**Computed defect formation energy and gap between filled and empty levels of selected oxygen interstitials**

Listed here are the defect formation energy and gap between filled and empty levels of 9 oxygen interstitials, as obtained from PBE calculations run in ABINIT.

```
crystal   crystal structure                            defect  defect formation energy (eV)  gap between filled and empty levels (eV)
HfWO5                  Pmma  O interstitial, cell of 29 atoms                          1.20                                     0.000
ZnGeN2                 R-3m  O interstitial, cell of 29 atoms                          0.09                                     1.697
B6P                    R-3m  O interstitial, cell of 29 atoms                         -0.61                                     2.264
YGa2BiO6                 R3  O interstitial, cell of 31 atoms                          1.53                                     3.012
LiTaO3                  R3c  O interstitial, cell of 41 atoms                          1.89                                     3.212
CsLiSO4                P6_3  O interstitial, cell of 29 atoms                          2.00                                     3.781
Si3N4                  P31c  O interstitial, cell of 29 atoms                          1.66                                     4.085
Al2O3                  R-3c  O interstitial, cell of 41 atoms                          8.80                                     4.746
SiO2               P4_2/mnm  O interstitial, cell of 25 atoms                          9.31                                     4.984
```

No crystal in the table exceeds the gap between filled and empty levels of the O interstitial in SiO2, which is 4.984 eV, and none falls below that of the O interstitial in HfWO5, which is 0.000 eV. In most cases, the crystals with a larger gap between filled and empty levels are also those with a higher defect formation energy. The tendency does not hold for the O interstitial in B6P and the O interstitial in HfWO5. With 2.264 eV against 0.000 eV, the O interstitial in B6P has the larger gap between filled and empty levels, but with -0.61 eV against 1.20 eV, its defect formation energy is lower.